For 11 films that contain silver, the mean nearest-neighbour distance and surface energy were computed at the PBE level with GPAW 26.7.0. The values are given in the table.

```
crystal          crystal structure    film  mean nearest-neighbour distance (Å)  surface energy (J/m²)
CrAgSe2(11-20)                 R3m   7.5 Å                                2.478                    0.4
CoAg(11-20)                WC type   8.1 Å                                2.486                    0.9
CuAgAs2Te2(100)             Pmn2_1   8.7 Å                                2.511                    0.2
Li2AgSn(110)                 F-43m   9.3 Å                                2.747                    0.7
Al3Ag(010)                    C2/m   7.4 Å                                2.766                    0.8
LiCdAg2(110)               Heusler   7.0 Å                                2.777                    0.7
CuAg2Sn(010)                P2_1/m   7.0 Å                                2.783                    0.7
AgAu(11-20)                WC type  10.2 Å                                2.843                    0.9
CaYAgGe(100)                  C2/m  16.6 Å                                2.886                    0.6
AgSn2(111)                fluorite   7.9 Å                                2.888                    0.4
YInAg(110)                    I4mm   4.9 Å                                2.989                    0.7
```

Among these crystals, the mean nearest-neighbour distance was largest for YInAg(110), with 2.989 Å, and smallest for CrAgSe2(11-20), with 2.478 Å. The values gave no indication of a clear link between the surface energy and the mean nearest-neighbour distance.